Calculated values of band gap, ionisation energy, electron affinity and surface energy are given below for 8 films with (110) faces. All were obtained with PBE using Quantum ESPRESSO 7.5.

```
crystal	crystal structure	film	band gap (eV)	ionisation energy (eV)	electron affinity (eV)	surface energy (J/m²)
TiSnO4(110)	I4_1md	9.5 Å	2.3	7.749	5.456	0.75
In2Ge2O7(110)	C2/m	10.6 Å	1.5	7.388	5.879	0.75
CdO(110)	zinc blende	10.9 Å	0.5	5.689	5.218	0.69
YNbO4(110)	C2/c	9.6 Å	3.5	5.439	1.936	1.01
InN(110)	zinc blende	14.3 Å	0.3	5.173	4.877	1.27
PbSe(110)	rock salt	8.8 Å	1.2	4.688	3.535	0.25
LiCdAs(110)	half-Heusler	11.2 Å	0.4	4.211	3.846	0.47
YN(110)	rock salt	10.4 Å	0.6	2.894	2.288	2.09
```

Where the electron affinity is larger, the ionisation energy is, as a rule, higher too. This tendency is not followed by LiCdAs(110) and YNbO4(110). Although LiCdAs(110) has the larger electron affinity (3.846 eV against 1.936 eV), its ionisation energy is lower (4.211 eV against 5.439 eV).